Fermi velocity, mean nearest-neighbour distance and density of states near the Fermi level of crystals with the Heusler structure

The Fermi velocity, mean nearest-neighbour distance and density of states near the Fermi level given here for 8 crystals with the Heusler structure are calculated values (vdW-DF-C09, SIESTA 5.4.2).

| crystal | mean Fermi velocity (×10⁵ m/s) | mean nearest-neighbour distance (Å) | DOS within 0.2 eV of the Fermi level (states/eV per atom) |
|---|---|---|---|
| TiGaNi2 | 2.891 | 2.5284 | 0.832 |
| TiAlNi2 | 3.121 | 2.5337 | 0.854 |
| TiInNi2 | 2.907 | 2.6213 | 0.865 |
| TiNi2Sn | 3.096 | 2.6246 | 0.657 |
| Ta2RuRe | 4.623 | 2.7382 | 0.655 |
| LiMg2Ga | 6.908 | 2.8807 | 0.265 |
| LuInAu2 | 9.012 | 2.9557 | 0.397 |
| LaInAg2 | 6.110 | 3.0833 | 0.393 |

LuInAu2 has the highest Fermi velocity of all entries, 9.012 ×10⁵ m/s, while TiGaNi2 has the lowest Fermi velocity, 2.891 ×10⁵ m/s. Crystals with a larger mean nearest-neighbour distance tend to have a higher Fermi velocity, although not without exception. Although the mean nearest-neighbour distance of TiInNi2 (2.6213 Å) is larger than that of TiAlNi2 (2.5337 Å), the Fermi velocity of TiInNi2 (2.907 ×10⁵ m/s) is lower than that of TiAlNi2 (3.121 ×10⁵ m/s). For TiAlNi2 3.121 ×10⁵ m/s, TiGaNi2 2.891 ×10⁵ m/s, TiInNi2 2.907 ×10⁵ m/s, the Fermi velocity does not vary monotonically with the position of the exchanged element in its group.